**Calculated formation energy, band gap and effective hole mass for crystals of four elements**

The formation energy, band gap and effective hole mass given below for 10 crystals of four elements come from calculations with PBEsol in VASP 6.6.1. Calculations of this kind leave open whether every crystal here can be made, and some of them exist only on paper.

| crystal | structure | formation energy (eV/atom) | band gap (eV) | hole mass (mₑ) |
|---|---|---|---|---|
| Cs2AgAuBr6 | I4/mmm | -1.060 | 0.401 | 0.24 |
| Mn4ZnCdO8 | F222 | -1.599 | 0.747 | 2.20 |
| Ti4Pt4SnPb3 | P-43m | -0.597 | 0.769 | 0.65 |
| AlAuPt2F12 | P-1 | -1.714 | 0.891 | 2.92 |
| ZnCdPbSe3 | P3m1 | -0.448 | 0.934 | 0.59 |
| CaMgSi2P4 | I-4 | -0.510 | 0.998 | 0.51 |
| AlGa9In2N12 | P31m | -0.570 | 1.454 | 0.45 |
| Li16Ta2As8O | R-3 | -0.764 | 1.652 | 0.95 |
| Al2Ga3BN6 | P3m1 | -0.906 | 2.760 | 1.06 |
| LaAl2BiO6 | R3 | -2.829 | 3.132 | 2.08 |

The largest effective hole mass in the table belongs to AlAuPt2F12, at 2.92 mₑ, while Cs2AgAuBr6 has the smallest, at 0.24 mₑ. As a rule, though not in every case, the crystals with a higher formation energy are those with a smaller effective hole mass. Ti4Pt4SnPb3 and Cs2AgAuBr6 go against this tendency: with a formation energy of -0.597 eV/atom, Ti4Pt4SnPb3 exceeds Cs2AgAuBr6 (-1.060 eV/atom) in this respect, yet its effective hole mass, 0.65 mₑ, is larger than that of Cs2AgAuBr6, 0.24 mₑ. The mean effective hole mass is 1.74 mₑ among the 3 crystals that contain oxygen and 0.92 mₑ among those that do not.